## Crystals of space group Cm and their band gaps

This table collects calculated band gaps for 10 crystals of space group Cm, obtained with r2SCAN+rVV10 as implemented in VASP. All calculations use structures relaxed beforehand with r2SCAN+D3(BJ). From the formula alone follows the mean atomic mass, so this column is not a calculated result.

| crystal | mean atomic mass (u) | band gap (eV) |
|---|---|---|
| Al2Ga4Se3S3 | 55 | 1.698 |
| Ga4In2Se3S3 | 70 | 1.376 |
| Ga6Te4SeS | 87 | 1.222 |
| TiSn3SeS7 | 59 | 0.667 |
| Bi2Sb2Te3S3 | 114 | 0.522 |
| Sb4TeSe5 | 101 | 0.279 |
| MoSnS4 | 57 | 0.000 |
| Al3B3SbN5 | 25 | 0.000 |
| TiSn2TeSeS4 | 69 | 0.000 |
| HfWSe4 | 113 | 0.000 |

Although the mean atomic mass of Ga4In2Se3S3 (70 u) is close to that of TiSn2TeSeS4 (69 u), their band gap differs clearly, at 1.376 eV and 0.000 eV. Sorting the entries by mean atomic mass gives no recognizable pattern in the band gap. Averaged over the 3 crystals that contain gallium, the band gap is 1.432 eV, compared with 0.210 eV for the rest.